**Table of work function and surface energy for films that contain silver**

For 19 films that contain silver, the work function and surface energy were calculated with r2SCAN using VASP, and the results are given below.

```
crystal          crystal structure    film  work function (eV)  surface energy (J/m²)
AgW2(001)                     Fmmm   6.9 Å                5.68                   4.03
AlAgO2(10-10)                 R-3m   4.2 Å                5.57                   2.53
AgW3(010)                     Immm   4.4 Å                4.42                   2.31
Zr5HfAgAu2(100)               Fmm2   6.9 Å                3.81                   1.83
Ti4Al5Ag(110)               P4/mmm   4.0 Å                3.93                   1.66
AlCuAg(100)                   Imm2   4.5 Å                4.31                   1.41
ScAg(110)                CsCl type  14.4 Å                3.68                   1.26
Cu2Ag3(101)                 P4/nmm  11.2 Å                4.24                   1.22
Sc5NiAg4(110)               P4/mmm   4.6 Å                3.41                   1.19
ZrAg5(110)                  P4/mmm   6.2 Å                4.09                   1.17
ThAg2(10-11)                P6/mmm  10.3 Å                3.47                   1.15
Ni3Ag2Sn2(010)                  Cm  10.0 Å                4.50                   1.13
AlAg4(10-11)                  R-3m   5.0 Å                4.31                   0.97
Ag6Au7(10-11)                 R-3m  13.9 Å                4.63                   0.84
CdAg(110)                CsCl type  11.7 Å                4.46                   0.81
AgO(001)                    P2_1/c   5.4 Å                6.12                   0.80
CaAg(001)                     Cmcm   9.1 Å                3.12                   0.73
AgSnBi(10-11)                 R-3m  11.5 Å                4.44                   0.49
Ag4TeSe5(110)                 I4/m   6.2 Å                5.34                   0.45
```

Sorting the crystals by surface energy reveals no clear pattern in the work function. CdAg(110) and AgO(001) show that a similar surface energy need not mean a similar work function. The surface energies are 0.81 J/m² and 0.80 J/m², the work functions 4.46 eV and 6.12 eV.